For 10 films that contain manganese we calculated the mean nearest-neighbour distance and maximum atomic spin moment with LDA in GPAW 26.7.0. The values are set out in the following table.

| crystal | crystal structure | film | mean nearest-neighbour distance (Å) | max. spin moment of an atom (μB) |
|---|---|---|---|---|
| Li2Mn(0001) | – | 15 Å, Mn at the surface | 2.805 | 3.739 |
| MnPt3(111) | Cu3Au type | 8.9 Å | 2.669 | 3.660 |
| TaMnGe4(100) | C2/m | 16.3 Å | 2.552 | 1.259 |
| MnSe(001) | rock salt | 12.8 Å | 2.507 | 3.756 |
| MnCrGa2(110) | Heusler | 6.2 Å | 2.504 | 2.508 |
| MnPdGe(10-10) | P-62m | 10.0 Å | 2.504 | 3.248 |
| MnAl2Ni(110) | P4/mmm | 5.9 Å | 2.422 | 2.303 |
| MnFe2Si(110) | Heusler | 5.8 Å | 2.323 | 2.157 |
| Mn3BP2(100) | – | 8 Å, B at the surface | 2.114 | 0.613 |
| V2Mn2O7(010) | C2/m | 12.8 Å | 1.765 | 4.009 |

The mean nearest-neighbour distance shows no clear dependence on the maximum atomic spin moment in these results. The largest maximum atomic spin moment belongs to V2Mn2O7(010) (4.009 μB) and the smallest to Mn3BP2(100) (0.613 μB).